Calculated minimum optical phonon frequency, mean nearest-neighbour distance, maximum zone-centre phonon frequency without LO shift and Poisson's ratio of crystals that contain platinum

The following table gathers calculated minimum optical phonon frequency, mean nearest-neighbour distance, maximum zone-centre phonon frequency without LO shift and Poisson's ratio for 7 crystals that contain platinum. The calculations were performed in CP2K 2026.2 at the rev-vdW-DF2 level.

```
crystal   structure  min. optical phonon at Γ (cm⁻¹)  mean nearest-neighbour distance (Å)  max. phonon at Γ, no LO shift (cm⁻¹)  Poisson's ratio
PtReS4         C2/m                             87.0                                 2.40                                 372.7           0.2433
PtMoS4         C2/m                            -79.2                                 2.42                                 354.2           0.2502
Pt2SnS6       P-31m                             83.3                                 2.43                                 333.1           0.2592
PtSnS4        P-3m1                             29.2                                 2.51                                 338.3           0.2398
PtSnS4         P3m1                             30.4                                 2.51                                 342.3           0.2519
PtSnSe3S       C2/m                             30.2                                 2.53                                 297.1           0.2462
PtMoSe4        C2/m                            -59.8                                 2.56                                 236.3           0.2688
```

There is a general tendency for the maximum zone-centre phonon frequency without LO shift to be lower in those crystals whose mean nearest-neighbour distance is larger. Compare PtSnS4 (P3m1) with Pt2SnS6: the mean nearest-neighbour distance is larger for PtSnS4 (P3m1) (2.51 Å, against 2.43 Å), whereas the maximum zone-centre phonon frequency without LO shift is higher (342.3 cm⁻¹, against 333.1 cm⁻¹). Of the crystals in the table, PtMoSe4 has the largest mean nearest-neighbour distance, at 2.56 Å, and PtReS4 the smallest, at 2.40 Å.

Negative entries in the table of phonon frequencies are to be read as imaginary frequencies. Their presence shows that the structure, as given, is not stable.